In the table that follows, each of 13 crystals that contain platinum is listed with its volume per atom, density and density of states near the Fermi level, as calculated in GPAW with PBE.

```
crystal        structure  volume per atom (Å³)  density (g/cm³)  DOS within 0.2 eV of the Fermi level (states/eV per atom)
Al4Ni3Pt              Pm                 13.08            7.604                                                       0.35
Fe2Ni3Pt3           Cmmm                 13.18           13.745                                                       0.80
BeGaPt2          Heusler                 13.61           14.301                                                       0.46
CoPtSi2           Pmn2_1                 13.65            9.433                                                       0.22
Ni2Pt2RuSi4         P3m1                 14.95            8.897                                                       0.43
Pd2Pt             I4/mmm                 15.37           14.690                                                       2.10
PdPt3         Cu3Au type                 15.53           18.493                                                       1.88
Mg2GaPt            F-43m                 16.60            7.840                                                       0.26
CuAuPtSn           F-43m                 16.97           14.053                                                       0.40
Ag3Pt               P2/m                 17.21           12.512                                                       0.34
YPt3          Cu3Au type                 17.49           16.005                                                       0.69
LaPt2SiGe         P4/nmm                 19.20           10.895                                                       0.55
SrPt2        cubic Laves                 20.45           12.933                                                       0.67
```

The density of states near the Fermi level and the density tend to rise together: where the density of states near the Fermi level is higher, the density is usually higher too. One exception is Al4Ni3Pt compared with CoPtSi2. Its density of states near the Fermi level of 0.35 states/eV per atom exceeds the 0.22 states/eV per atom of CoPtSi2, while its density of 7.604 g/cm³ is lower than the 9.433 g/cm³ of CoPtSi2. The density of states near the Fermi level ranges from 0.22 states/eV per atom for CoPtSi2 up to 2.10 states/eV per atom for Pd2Pt.